## Computed values for crystals of space group C2/m: volume per atom and density

I calculated the volume per atom and density of 11 crystals of space group C2/m with PET-OMat-S, using UPET 0.3.1, and put the results in the table below. The mean atomic mass in the table is taken from the formula and is not a calculation result.

```
crystal	volume per atom (Å³)	density (g/cm³)	mean atomic mass (u)
ZrHf3N4	11.78	12.035	85.34
NiRu	12.35	10.740	79.88
Co4Ru	11.51	9.716	67.36
NiCu3Ag2	13.62	9.447	77.51
YIn3N4	13.48	7.535	61.17
GeSn3O8	11.87	6.489	46.40
Al3Ni2Cu3	12.58	6.418	48.62
PbSnS2	26.03	6.221	97.51
Ca2TiPtO6	11.55	6.024	41.91
YSc6InN8	12.15	5.003	36.59
Si3Ge	21.13	3.082	39.22
```

Crystals with a higher mean atomic mass mostly have a higher density as well, though not in every case. It doesn't hold for every pair. For PbSnS2 I get a mean atomic mass of 97.51 u and a density of 6.221 g/cm³, for Co4Ru a mean atomic mass of 67.36 u and a density of 9.716 g/cm³, so PbSnS2 has the higher mean atomic mass but its density is lower.

The density of PbSnS2 is lower than that of Co4Ru despite its heavier atoms, simply because the volume per atom of PbSnS2 is 26.03 Å³, against 11.51 Å³ for Co4Ru. Of all the entries, ZrHf3N4 comes out with the highest density (12.035 g/cm³), while the lowest density belongs to Si3Ge (3.082 g/cm³).